## Mean nearest-neighbour distance, elastic constant C12 and Debye temperature across crystals of space group R-3m

LDA calculations in the unnamed plane-wave code gave the mean nearest-neighbour distance, elastic constant C12 and Debye temperature listed here for 12 crystals of space group R-3m.

| crystal | mean nearest-neighbour distance (Å) | C12 (GPa) | elastic Debye temperature (K) |
|---|---|---|---|
| Y2ScInN4 | 2.318 | 115.5 | 598 |
| NaCoO2 | 1.995 | 106.6 | 698 |
| Sn2SeS3 | 2.580 | 23.8 | 271 |
| Cu2BrCl | 2.507 | 72.4 | 210 |
| Sc3In2N5 | 2.233 | 122.7 | 655 |
| LaCo2Ge | 2.447 | 87.9 | 297 |
| Ag2BrCl | 2.715 | 57.5 | 155 |
| Tl4C3 | 2.284 | 85.0 | 221 |
| Li2BrCl | 2.549 | 21.1 | 354 |
| Sc4C3 | 2.159 | 112.6 | 476 |
| LiCoO2 | 1.928 | 125.7 | 719 |
| Na2BrCl | 2.789 | 16.8 | 270 |

At 2.789 Å, the mean nearest-neighbour distance of Na2BrCl is the largest in the table. At 1.928 Å, that of LiCoO2 is the smallest. A higher elastic constant C12 tends to go with a smaller mean nearest-neighbour distance. Y2ScInN4 goes against this: its elastic constant C12 is higher than that of NaCoO2 (115.5 GPa against 106.6 GPa), yet its mean nearest-neighbour distance is larger (2.318 Å against 1.995 Å).